Below are the volume per atom, minimum optical phonon frequency and transverse speed of sound of 9 crystals that contain silicon. All values come from SevenNet-l3i5+D3(BJ) calculations run in SevenNet.

| crystal | structure | volume per atom (Å³) | min. optical phonon at Γ (cm⁻¹) | transverse speed of sound (km/s) |
|---|---|---|---|---|
| Si4GeC5 | R3m | 10.633 | 117.1 | 5.73 |
| SiGeSn2O8 | I-4m2 | 11.264 | 112.8 | 3.82 |
| Si4SnC5 | R3m | 11.380 | 97.4 | 5.16 |
| Cd4SiGeO8 | P2/m | 11.444 | 76.6 | 2.79 |
| Hf2SiSnO8 | I-4m2 | 12.020 | 69.8 | 3.08 |
| HfZn4SiO8 | I-4 | 12.654 | 76.0 | 2.26 |
| Sr3TaAl3Si2O14 | P321 | 12.868 | 80.5 | 3.38 |
| HfSiC2 | P3m1 | 13.290 | 138.7 | 2.39 |
| CeCuSiH | P-3m1 | 14.879 | 84.0 | 2.62 |

At 5.73 km/s, the transverse speed of sound of Si4GeC5 is the highest in the table. The lowest is that of HfZn4SiO8, at 2.26 km/s. Where the transverse speed of sound is higher, the volume per atom is mostly smaller. Sr3TaAl3Si2O14 and Cd4SiGeO8 go against this tendency. The transverse speed of sound of Sr3TaAl3Si2O14 is higher (3.38 km/s against 2.79 km/s), yet its volume per atom is larger: 12.868 Å³ against 11.444 Å³.